The density and volume per atom given here for 10 crystals of the CsCl type that contain gold were obtained by calculation, using MACE-MPA-0 as implemented in MACE 0.3.16. Unlike the other columns, the mean atomic mass was not calculated but taken from the formula of each crystal.

| crystal | density (g/cm³) | volume per atom (Å³) | mean atomic mass (u) |
|---|---|---|---|
| LuAu | 14.02 | 22.0 | 185.97 |
| HfAu | 15.80 | 19.7 | 187.73 |
| NbAu | 13.00 | 18.5 | 144.94 |
| AgAu | 13.92 | 18.2 | 152.42 |
| MgAu | 10.21 | 18.0 | 110.64 |
| AuMo | 14.21 | 17.1 | 146.46 |
| AuPd | 14.93 | 16.9 | 151.69 |
| AlAu | 11.15 | 16.7 | 111.98 |
| CuAu | 14.30 | 15.1 | 130.26 |
| NiAu | 14.66 | 14.5 | 127.83 |

There is a tendency, with some exceptions, for the volume per atom to be larger in crystals where the mean atomic mass is higher. CuAu and MgAu go against this tendency. The mean atomic mass of CuAu (130.26 u) is higher than that of MgAu (110.64 u), yet its volume per atom (15.1 Å³) is smaller than the volume per atom of MgAu (18.0 Å³).

A further exception is AuPd compared with NbAu: AuPd has the higher mean atomic mass (151.69 u against 144.94 u), yet its volume per atom of 16.9 Å³ is smaller than the 18.5 Å³ found for NbAu. LuAu has the largest volume per atom in this set, 22.0 Å³, while NiAu has the smallest, 14.5 Å³.